The table lists the elastic constant C11 and Young's modulus of 10 crystals of space group P-3m1, all calculated with MEAM in LAMMPS.

| crystal | C11 (GPa) | Young's modulus (GPa) |
|---|---|---|
| MnFe2Ni9 | 303.92 | 214.7 |
| Co5Cu | 316.38 | 207.7 |
| Ni2Pd | 308.54 | 191.7 |
| Co2Cu | 306.96 | 188.0 |
| Fe3Co2Ni | 345.26 | 175.4 |
| NiPd | 302.12 | 174.9 |
| CoCu | 285.41 | 174.5 |
| NiPd5 | 284.97 | 148.0 |
| TiAl2Ni3 | 274.46 | 141.0 |
| LiMg2 | 49.35 | 28.7 |

The Young's modulus and the elastic constant C11 tend to rise together: crystals with a higher Young's modulus mostly show a higher elastic constant C11. An exception is MnFe2Ni9 against Fe3Co2Ni: MnFe2Ni9 has the higher Young's modulus of the two (214.7 GPa against 175.4 GPa), yet its elastic constant C11 of 303.92 GPa is lower than that of Fe3Co2Ni (345.26 GPa). Among these crystals, Fe3Co2Ni has the highest elastic constant C11, at 345.26 GPa, while LiMg2 has the lowest, at 49.35 GPa.